For 15 crystals of three elements, we report the formation energy, density and mean nearest-neighbour distance as obtained from calculations with RPBE, run in SIESTA. The mean atomic mass in the table is not a result of the calculations but follows directly from the chemical formula.

| crystal | structure | formation energy (eV/atom) | density (g/cm³) | mean atomic mass (u) | mean nearest-neighbour distance (Å) |
|---|---|---|---|---|---|
| Ru2BSb | P2_1 | 0.223 | 8.6 | 83.7 | 2.2523 |
| NbMoN2 | P6_3/mmc | −0.794 | 8.4 | 54.2 | 2.2181 |
| HfTi2N3 | C2/m | −1.731 | 8.2 | 52.7 | 2.1690 |
| ZrHfO4 | Pban | −3.289 | 7.9 | 55.6 | 2.0758 |
| ZrHfO4 | I4_1/a | −3.315 | 7.8 | 55.6 | 2.0736 |
| Hg4TeSe3 | P-43m | −0.388 | 7.5 | 145.9 | 2.7472 |
| LiLa2Rh2 | P4/mbm | −0.516 | 6.8 | 98.1 | 2.9581 |
| Ta3SbO10 | Pmm2 | −2.216 | 6.7 | 58.9 | 1.9573 |
| TaVO5 | Pmn2_1 | −2.539 | 5.4 | 44.6 | 1.7888 |
| Zr3Ti2Si3 | P6_3/mcm | −0.852 | 5.2 | 56.7 | 2.7216 |
| MgZnO2 | Pmc2_1 | −1.982 | 4.0 | 30.4 | 2.0160 |
| MgIn2S4 | spinel | −0.811 | 3.8 | 54.6 | 2.5788 |
| KNiF3 | cubic perovskite | −2.369 | 3.7 | 31.0 | 2.2341 |
| MgMnF4 | Cmmm | −3.159 | 3.3 | 25.9 | 2.0693 |
| CaCrO4 | I4_1/amd | −2.478 | 2.9 | 26.0 | 1.7986 |

- Across the table, crystals with a larger mean nearest-neighbour distance tend to have a higher formation energy as well, although the trend is not strict.
- An example that runs the other way is ZrHfO4 (Pban), whose mean nearest-neighbour distance of 2.0758 Å is larger than the 1.9573 Å of Ta3SbO10, while its formation energy, −3.289 eV/atom, is lower than the −2.216 eV/atom found for Ta3SbO10.
- In addition, the data set shows ZrHfO4 (I4_1/a) with a larger mean nearest-neighbour distance than CaCrO4 (2.0736 Å and 1.7986 Å, respectively), and ZrHfO4 (I4_1/a) still ends up with a lower formation energy, −3.315 eV/atom as opposed to −2.478 eV/atom.
- Although the mean nearest-neighbour distance of Ru2BSb is close to that of KNiF3, at 2.2523 Å compared with 2.2341 Å, the two crystals have clearly different formation energies, 0.223 eV/atom for Ru2BSb and −2.369 eV/atom for KNiF3.